We calculate the band gaps of 19 crystals that contain oxygen with RS-DDH, using VASP, and collect the values in the table below. The crystal structures come from a prior relaxation with HSE06. The formula alone fixes the mean atomic mass, so this column is not a calculated result.

| crystal | structure | band gap (eV) | mean atomic mass (u) |
|---|---|---|---|
| Bi2SO2 | Pnnm | 1.513 | 96.40 |
| WO3 | P4/nmm | 1.960 | 57.96 |
| Ti2SnPbO6 | I4mm | 2.449 | 51.76 |
| SnO2 | P4_2/nmc | 2.865 | 50.24 |
| NaNbO3 | P4mm | 3.406 | 32.78 |
| TiO2 | I4_1/amd | 3.648 | 26.62 |
| ZrTiO4 | Pmma | 3.813 | 33.85 |
| ZrSnO4 | Pmmn | 3.817 | 45.66 |
| ZrTiO4 | I-4m2 | 3.965 | 33.85 |
| KNbO3 | R3m | 4.110 | 36.00 |
| SrSnO3 | Pnma | 4.388 | 50.87 |
| Li8SnPbO8 | Amm2 | 4.535 | 28.30 |
| SrZrO3 | I4/mcm | 5.686 | 45.37 |
| Sr2ZrHfO6 | I4/m | 5.913 | 54.09 |
| La2MgSiO6 | R-3 | 6.030 | 42.62 |
| SnSiO4 | P321 | 6.086 | 35.13 |
| SrHfO3 | I4/mcm | 6.187 | 62.82 |
| La2MgHfO6 | R-3 | 6.789 | 57.66 |
| SnSiO4 | P6_3 | 7.317 | 35.13 |

We find no clear link between the mean atomic mass and the band gap in this set.